Below are volume per atom and net spin moment per atom for 14 crystals that contain nickel. All numbers come from PBEsol calculations run in VASP 6.6.1.

| crystal | structure | volume per atom (Å³) | net moment per atom (μB) |
|---|---|---|---|
| ZnNiAuRh | F-43m | 13.463 | 0.2 |
| In3Ni4Au | P-6m2 | 16.295 | 0.2 |
| Na2Ni3SbO8 | R-3m | 11.193 | 0.2 |
| NaTlNiF4 | I4mm | 14.508 | 0.3 |
| CoNiPt4Ru2 | R-3m | 13.883 | 0.5 |
| Ni3Pt2 | C2/m | 12.392 | 0.5 |
| Ni3Pd | Pmmm | 11.527 | 0.6 |
| Ni5Pd2 | C2/m | 11.680 | 0.6 |
| MnNi2Sb | P4_2/mmc | 13.830 | 1.1 |
| FeCo2Ni4Pd | P-4m2 | 11.057 | 1.1 |
| Co3NiPt | P3m1 | 12.507 | 1.3 |
| FeCo6Ni | Pm | 10.479 | 1.6 |
| Fe7CoNi6 | P4/mmm | 10.723 | 1.6 |
| Fe3Co3Ni2 | P2/c | 10.691 | 1.7 |

Of all entries, In3Ni4Au has the largest volume per atom (16.295 Å³) and FeCo6Ni the smallest (10.479 Å³). Crystals with a larger volume per atom mostly have a smaller net spin moment per atom, though not in every case.

Compare MnNi2Sb with Na2Ni3SbO8. The volume per atom of MnNi2Sb is 13.830 Å³, that of Na2Ni3SbO8 11.193 Å³, and yet the net spin moment per atom of MnNi2Sb (1.1 μB) is larger than that of Na2Ni3SbO8 (0.2 μB). Compare Co3NiPt with Ni3Pd as well. The volume per atom of Co3NiPt is larger (12.507 Å³ vs 11.527 Å³), while the net spin moment per atom of Co3NiPt is larger (1.3 μB vs 0.6 μB). The 4 crystals that contain iron have a mean volume per atom of 10.738 Å³. The others average 13.128 Å³. Na2Ni3SbO8 and FeCo2Ni4Pd have nearly the same volume per atom (11.193 Å³ and 11.057 Å³) but clearly different net spin moments per atom: 0.2 μB and 1.1 μB.